For 15 crystals of three elements we compute the volume per atom and density with PBEsol in VASP. The table gives the values. The formula fixes the mean atomic mass, so this column is not a calculated result.

```
crystal                    mean atomic mass (u)  volume per atom (Å³)  density (g/cm³)
TiSiO4 (I4_1md)                            23.3                   9.1             4.26
Si6GeC5 (Pmm2)                             25.1                  11.6             3.60
TiCrO3 (R3c)                               29.6                   9.7             5.06
GaCdB4 (Pmmm)                              37.6                  10.2             6.11
Ca3WO6 (P2_1/c)                            40.0                  12.8             5.21
ZrRuO4 (I4_1md)                            42.7                  11.5             6.16
YGaN2 (C2/m)                               46.7                  12.2             6.34
ScIn3O6 (P-3m1)                            48.5                  13.2             6.12
NbSnO3 (cubic perovskite)                  51.9                  13.0             6.63
TiTaS4 (Cmmm)                              59.5                  19.4             5.10
Li3ScPd4 (Im-3m)                           61.4                  14.0             7.28
Al5In2As7 (I-4m2)                          63.5                  24.3             4.34
KTlO2 (R-3m)                               68.9                  15.6             7.32
Cu4AuSn (F-43m)                            95.0                  13.9            11.32
Sn2SbI (P-6m2)                            121.5                  32.7             6.17
```

Among the crystals, Cu4AuSn reaches the highest density with 11.32 g/cm³, while Si6GeC5 shows the lowest density with 3.60 g/cm³. The table shows a tendency for the mean atomic mass to increase with the density. ZrRuO4 departs from this tendency. Its density is higher than that of Al5In2As7 (6.16 g/cm³ against 4.34 g/cm³), but its mean atomic mass is lower (42.7 u against 63.5 u). Although Al5In2As7 has the heavier atoms, its density is lower than that of ZrRuO4. Each atom in Al5In2As7 occupies 24.3 Å³, compared with 11.5 Å³ in ZrRuO4, and this larger volume outweighs the extra mass. YGaN2 and TiTaS4 contradict the tendency too. The density is 6.34 g/cm³ for YGaN2 and 5.10 g/cm³ for TiTaS4, so YGaN2 has the higher density, yet the mean atomic mass of YGaN2, at 46.7 u, is lower than the value of 59.5 u for TiTaS4. Density is mean atomic mass over volume per atom. The atoms of TiTaS4 are heavier than those of YGaN2, but they also take up more room, 19.4 Å³ against 12.2 Å³. This larger volume makes TiTaS4 the less dense crystal. The mean density is 8.04 g/cm³ among the 3 crystals that contain tin and 5.58 g/cm³ among the others. Close values of the density (4.26 g/cm³ for TiSiO4, 4.34 g/cm³ for Al5In2As7) do not bring close values of the mean atomic mass, which are 23.3 u and 63.5 u.